# Formation energy and mean nearest-neighbour distance in a set of crystals that contain copper

Using VASP 6.6.1 at the PBEsol level, I obtained the formation energy and mean nearest-neighbour distance for 12 crystals that contain copper, as tabulated below. Unlike the other columns, the mean atomic mass requires no calculation and is derived from the formula alone.

\begin{tabular}{lrrrr}
\hline
crystal & structure & mean atomic mass (u) & formation energy (eV/atom) & mean nearest-neighbour distance (Å) \\
\hline
Cu3Au3Sn2 & R-3m & 127.4 & 0.04 & 2.643 \\
CuAg3Pd2Sn2 & Pm & 104.7 & -0.20 & 2.765 \\
TlCu2Br3 & Cmcm & 95.2 & -0.54 & 2.582 \\
NiCu2Ag3Sb2 & Amm2 & 94.1 & 0.08 & 2.695 \\
Al5Ni2CuPtIr & Cm & 70.3 & -0.63 & 2.458 \\
TiCoCuAg & P4mm & 69.6 & -0.05 & 2.517 \\
Ba2LaInCu2O7 & Pmm2 & 59.0 & -2.07 & 2.136 \\
CuAg2Se3C3N3 & Cm & 49.5 & 0.34 & 1.556 \\
TiAl2Cu & Pmn2\_1 & 41.3 & -0.30 & 2.588 \\
Al5Co2Cu & Pm & 39.5 & -0.27 & 2.449 \\
Cr2CuO3 & C2/m & 35.9 & -1.22 & 2.007 \\
Al3GaCu4O8 & P-3m1 & 33.3 & -1.96 & 1.872 \\
\hline
\end{tabular}

- CuAg3Pd2Sn2 shows the largest mean nearest-neighbour distance in the table, 2.765 Å, while CuAg2Se3C3N3 shows the smallest, 1.556 Å.
- A higher mean atomic mass mostly goes along with a larger mean nearest-neighbour distance in this set.
- An exception: Al5Ni2CuPtIr has a higher mean atomic mass than TiAl2Cu (70.3 u against 41.3 u), yet its mean nearest-neighbour distance of 2.458 Å is smaller than the 2.588 Å of TiAl2Cu.

The calculations say nothing about whether each of these crystals can be produced, and some have so far only been described on paper.